For 13 crystals of space group P-6 that contain carbon, the density and lattice parameter a were calculated with r2SCAN using VASP. The results are tabulated below. The mean atomic masses were derived from the formulas alone.

| crystal | density (g/cm³) | mean atomic mass (u) | a (Å) |
|---|---|---|---|
| TaNb5C6 | 8.125 | 59.8 | 5.314 |
| TaNbC2 | 10.108 | 74.5 | 5.312 |
| HfMoCN | 10.500 | 75.1 | 5.296 |
| TaNbCN | 10.524 | 75.0 | 5.271 |
| TaRuC2 | 11.287 | 76.5 | 5.251 |
| NbAlC2 | 5.139 | 36.0 | 5.232 |
| TaWCN | 14.293 | 97.7 | 5.227 |
| TaMoCN | 11.113 | 75.7 | 5.225 |
| TaRuCN | 11.410 | 77.0 | 5.165 |
| TaVCN | 10.008 | 64.5 | 5.100 |
| NbVC2 | 6.380 | 42.0 | 5.081 |
| TaVC2 | 9.886 | 64.0 | 5.060 |
| TaV4WC6 | 8.979 | 53.4 | 5.010 |

No clear relation between the lattice parameter a and the mean atomic mass appeared in this table. The mean lattice parameter a was 5.063 Å for the 4 crystals that contain vanadium and 5.255 Å for all other entries. NbAlC2 and TaWCN had nearly the same lattice parameter a (5.232 Å and 5.227 Å) but clearly different mean atomic masses (36.0 u and 97.7 u). TaNb5C6 had the largest lattice parameter a, at 5.314 Å, and TaV4WC6 the smallest, at 5.010 Å.